In this example we look at 17 crystals of space group P6_3/mmc. For each of them the table gives the product of resistivity and mean free path and basal-plane Drude plasma energy, all calculated with r2SCAN using the unnamed plane-wave code.

| crystal | resistivity × mean free path (×10⁻¹⁶ Ω m²) | basal-plane Drude plasma energy (eV) |
|---|---|---|
| Au | 8.6 | 9.1 |
| Cu | 6.7 | 8.9 |
| Pt | 4.6 | 7.9 |
| SrRhAs | 9.6 | 6.2 |
| LiAuGe | 11.8 | 6.0 |
| LiAgGe | 11.5 | 5.9 |
| SrPtAs | 15.2 | 5.8 |
| IrB2 | 8.7 | 5.1 |
| Ga2Re | 18.1 | 3.9 |
| LaZnSi | 17.4 | 3.7 |
| OsB2 | 15.7 | 3.1 |
| Hf2S | 24.7 | 3.0 |
| Zr2S | 26.8 | 2.6 |
| BaZnSi | 57.0 | 2.4 |
| RuB2 | 15.7 | 2.1 |
| Ti2S | 27.4 | 1.9 |
| TiGe | 54.5 | 1.4 |

As a rule of thumb for this table, a higher basal-plane Drude plasma energy mostly comes with a smaller product of resistivity and mean free path, even if not every pair of crystals follows it. The comparison of LiAuGe with IrB2 goes against the trend. Although LiAuGe has the higher basal-plane Drude plasma energy of the two, 6.0 eV rather than 5.1 eV, its product of resistivity and mean free path is larger: 11.8 ×10⁻¹⁶ Ω m² against 8.7 ×10⁻¹⁶ Ω m². Reading down the column, we find that the basal-plane Drude plasma energy is highest for Au, at 9.1 eV, and lowest for TiGe, at 1.4 eV.